## Calculated distance to the site's neighbours and change in volume per atom for point defects in crystals that contain ruthenium

The values in the table are computed ones: the distance to the site's neighbours and change in volume per atom of 14 point defects in crystals that contain ruthenium, from PBE runs in VASP 6.6.1.

```
crystal     crystal structure                                                               defect  mean distance to neighbours (Å)  change in volume (%)
RuTe2                    Pnnm                                           Bi-doped, cell of 24 atoms                           3.0130                  6.93
TaAlRu2                P4/mmm                                                               25% Ge                           2.6409                 −0.03
Al4CoRhRu2             P4/mmm                                                               25% Mo                           2.6539                  2.20
RuSb2                    Pnnm  Cu-doped, −2.4% biaxial strain in the (001) plane, cell of 24 atoms                           2.6617                  1.94
RuWO4                    Cmmm                       12.5% N, −2% biaxial strain in the (010) plane                           1.9015                 −0.03
TiRu                CsCl type                                                             12.5% Zn                           2.6775                 −0.82
Al3Ru2                 I4/mmm                                                             16.7% Ga                           2.7953                  0.30
TiRuO4                P-42_1m                                                              6.25% N                           2.0760                  1.26
Pt2Ru3                 I4/mmm                      10% Pd, −0.8% biaxial strain in the (001) plane                           2.7759                 −0.13
NiRuSi2                Pmn2_1                                                               25% Al                           2.5331                  2.13
AlRu                CsCl type                                           Cu-doped, cell of 32 atoms                           2.6476                 −0.15
LiIn2Ru               Heusler                                           Pb-doped, cell of 32 atoms                           2.8378                  0.71
Ba2NbRuO6              P4/mmm                                                              8.33% N                           1.9777                 −0.04
Ti2Al3Ru3               P-4m2                                           Pd-doped, cell of 32 atoms                           2.8168                  0.55
```

Among these crystals, TiRu with 12.5% Zn has the smallest change in volume per atom, −0.82 %, while Bi-doped RuTe2 has the largest change in volume per atom, 6.93 %. In this table the change in volume per atom and the distance to the site's neighbours show no clear relation to each other.